Crystals that contain phosphorus: formation energy, volume per atom and net spin moment per atom

The table lists the calculated formation energy, volume per atom and net spin moment per atom of 17 crystals that contain phosphorus, obtained with PBE+U in VASP 6.6.1. Mean atomic mass is fixed by the formula and needs no calculation. Such calculations leave open whether every one of these crystals can be made, and some are known only on paper.

```
crystal	formation energy (eV/atom)	volume per atom (Å³)	mean atomic mass (u)	net moment per atom (μB)
Gd3Al2P4 (C2/c)	-0.96	21.42	72.18	2.480
Ni3PO4F3 (R3)	-2.01	14.84	29.82	0.000
LiVP2O7 (P2_1)	-2.75	12.36	21.07	0.182
LiNiPO4 (Pnma)	-2.38	10.11	22.94	0.000
Cs2CoP2O7 (P-42_1m)	-2.49	17.87	41.56	0.000
Co2NiP2O8 (P2_1/c)	-2.15	11.35	28.19	0.000
Li2MnP2O8 (C2/c)	-2.51	11.69	19.90	0.231
Gd2AlAu7P3 (I-4m2)	-0.44	19.47	139.48	0.000
SrGd2AlP3 (Cmce)	-1.03	23.74	74.57	2.100
EuIrP (P2_13)	-1.02	21.19	125.05	2.327
Ni2PO5 (I4_1/amd)	-1.86	10.84	28.54	0.375
VCo6PO12 (P1)	-1.68	10.23	31.38	0.800
KMnP3O9 (P-6c2)	-2.65	14.52	23.64	0.000
Mn2P2O7 (C2/m)	-2.59	11.93	25.80	0.000
SrCr2P2O8 (P1)	-2.71	13.61	29.35	0.615
LiMnP2O7 (P2_1)	-2.59	12.28	21.44	0.364
Mn3FeP4O16 (Pm)	-2.42	12.10	25.02	0.042
```

The formation energy ranges from −2.75 eV/atom for LiVP2O7 to −0.44 eV/atom for Gd2AlAu7P3. Crystals with a higher formation energy generally have a higher mean atomic mass. The tendency does not hold for LiNiPO4 and SrCr2P2O8: the formation energy of LiNiPO4 is higher (−2.38 eV/atom against −2.71 eV/atom), while its mean atomic mass is lower (22.94 u against 29.35 u). Crystals that contain oxygen, 13 in number, average a formation energy of −2.37 eV/atom, the others −0.86 eV/atom. The formation energy of SrGd2AlP3 (−1.03 eV/atom) is close to that of EuIrP (−1.02 eV/atom), while the mean atomic mass is 74.57 u and 125.05 u respectively.